### Maximum shift of a host atom and maximum gap near the Fermi level of point defects in crystals that contain boron

We calculated maximum shift of a host atom and maximum gap near the Fermi level for 19 point defects in crystals that contain boron with GFN1-xTB. Tblite was used for all runs. The results are listed below.

| crystal | crystal structure | defect | max. shift of a host atom (Å) | max. gap near the Fermi level (eV) |
|---|---|---|---|---|
| AlB5P3N3 | Cm | N-on-P antisite (site 2 of 3), cell of 36 atoms | 0.96 | 0.777 |
| B2AsN | P-4m2 | As-on-N antisite, cell of 32 atoms | 0.33 | 1.854 |
| BN | Fmm2 | O interstitial, cell of 25 atoms | 0.23 | 3.705 |
| B3AsP2 | I-4m2 | B vacancy (next to 2 As and 2 P), cell of 29 atoms | 0.23 | 1.040 |
| B4PN3 | P-43m | P-on-N antisite, cell of 64 atoms | 0.24 | 4.145 |
| GaB5As6 | Cm | Ga-on-B antisite (site 4 of 5), cell of 36 atoms | 0.30 | 0.727 |
| GaB3P4 | P-43m | Ga vacancy, cell of 31 atoms | 0.51 | 0.335 |
| B5AsP2N2 | Cm | P-on-B antisite (site 3 of 5), cell of 40 atoms | 0.41 | 1.615 |
| B4AsP3 | Amm2 | Cu interstitial, cell of 33 atoms | 0.16 | 1.684 |
| BP | zinc blende | P-on-B antisite, cell of 54 atoms | 0.29 | 1.207 |
| BAs | zinc blende | B-on-As antisite, cell of 32 atoms | 0.25 | 1.163 |
| B2PN | P-4m2 | P vacancy, cell of 31 atoms | 0.48 | 2.373 |
| B3PN2 | Cm | N vacancy (site 3 of 4), cell of 35 atoms | 1.59 | 1.929 |
| B6P5N | Cm | B vacancy (site 2 of 4), cell of 35 atoms | 0.31 | 1.578 |
| B6PN5 | P31m | O interstitial, cell of 37 atoms | 0.65 | 2.933 |
| B6AsP5 | Cm | As-on-P antisite (site 5 of 5), cell of 36 atoms | 0.05 | 1.887 |
| B3P2N | Imm2 | P-on-B antisite (next to 2 N), cell of 30 atoms | 0.43 | 1.869 |
| B5As2P3 | R3m | B interstitial, cell of 41 atoms | 0.94 | 0.283 |
| B2AsP | P-4m2 | P interstitial, cell of 33 atoms | 1.03 | 1.468 |

No clear link between the maximum gap near the Fermi level and the maximum shift of a host atom is seen here. For the N vacancy in B3PN2 the maximum shift of a host atom is 1.59 Å, the largest value here. For the As-on-P antisite in B6AsP5 it is 0.05 Å, the smallest value.